# Table of shear modulus, elastic constant C11 and minimum optical phonon frequency for crystals of three elements

The table lists the shear modulus, elastic constant C11 and minimum optical phonon frequency of 11 crystals of three elements, calculated with PBE in VASP 6.6.1.

\begin{tabular}{lrrrr}
\hline
crystal & structure & shear modulus (GPa) & C11 (GPa) & min. optical phonon at Γ (cm⁻¹) \\
\hline
NbMoN2 & P6\_3/mmc & 229 & 577 & 135 \\
Al5GaN6 & P31m & 118 & 365 & 202 \\
YIn4N5 & I4/m & 91 & 272 & 127 \\
Ga2CO & P3m1 & 58 & 221 & 113 \\
Fe3Co2Ni & P4/mmm & 56 & 210 & 131 \\
Al2CuAg & R3m & 39 & 137 & 75 \\
SiGe2Sn & P-4m2 & 38 & 111 & 49 \\
Ga2SbAs & P-4m2 & 33 & 99 & 60 \\
BaSrF4 & R-3m & 26 & 90 & 77 \\
HgZnTe2 & P-4m2 & 17 & 63 & 30 \\
CuPtSb & half-Heusler & 6 & 119 & 127 \\
\hline
\end{tabular}

- The highest minimum optical phonon frequency in the table is found for Al5GaN6 (202 cm⁻¹), the lowest for HgZnTe2 (30 cm⁻¹).
- In general, a higher elastic constant C11 goes with a higher minimum optical phonon frequency in this table, although the relation does not hold for every pair.
- Against this tendency, the minimum optical phonon frequency of SiGe2Sn (49 cm⁻¹) is lower than that of BaSrF4 (77 cm⁻¹), even though the elastic constant C11 of SiGe2Sn (111 GPa) is higher than that of BaSrF4 (90 GPa).
- When the table is divided into the 3 crystals that contain nitrogen and the rest, mean values of the minimum optical phonon frequency of 155 cm⁻¹ and 83 cm⁻¹ are found.